The table below gives the volume per atom, band gap and density of 9 crystals of two elements, all calculated with r2SCAN in the unnamed code.

```
crystal,volume per atom (Å³),band gap (eV),density (g/cm³)
Fe7Co (Im-3m),11.58,0.00,8.062
BiP (WC type),24.93,0.00,7.992
In2Sb (P6_3/mmc),27.29,0.00,7.127
TiSe (Pnma),17.54,0.00,6.004
CdS (NiAs type),20.59,1.26,5.826
Te3As2 (C2/m),30.81,0.57,5.741
BaS (zinc blende),43.58,3.07,3.227
RbBr (P6_3/mmc),51.61,4.65,2.661
Be3C2 (R-3m),6.91,0.51,2.455
```

In most cases, the crystal with the larger band gap has the lower density. Not every pair follows the tendency. CdS has a larger band gap than Be3C2 (1.26 eV against 0.51 eV), yet its density of 5.826 g/cm³ is higher than the 2.455 g/cm³ of Be3C2.